The table below lists the density of states near the Fermi level, maximum zone-centre phonon frequency without LO shift and Fermi velocity of 8 crystals that contain silver, as calculated with PBE in SIESTA 5.4.2.

```
crystal	structure	DOS within 0.2 eV of the Fermi level (states/eV per atom)	max. phonon at Γ, no LO shift (cm⁻¹)	mean Fermi velocity (×10⁵ m/s)
TiAg3	Cu3Au type	1.36	181	2.481
Ni3Ag	Cmmm	1.53	301	2.142
CdAg2Sn	P3m1	0.34	152	9.428
Ag3Mo	Fm-3m	1.30	179	1.558
AlNiCuAg	F-43m	0.42	270	8.172
HfAgSn	half-Heusler	0.56	151	4.812
AgSe	zinc blende	1.01	154	4.503
TaAgRu2	Heusler	1.38	202	2.838
```

A tendency is apparent: where the Fermi velocity is higher, the density of states near the Fermi level is usually lower. The tendency is not followed by TaAgRu2 and Ag3Mo. Here TaAgRu2 has the higher Fermi velocity, 2.838 ×10⁵ m/s compared with 1.558 ×10⁵ m/s, while its density of states near the Fermi level of 1.38 states/eV per atom is higher than the value of 1.30 states/eV per atom for Ag3Mo. The highest Fermi velocity in the table belongs to CdAg2Sn (9.428 ×10⁵ m/s). The lowest belongs to Ag3Mo (1.558 ×10⁵ m/s).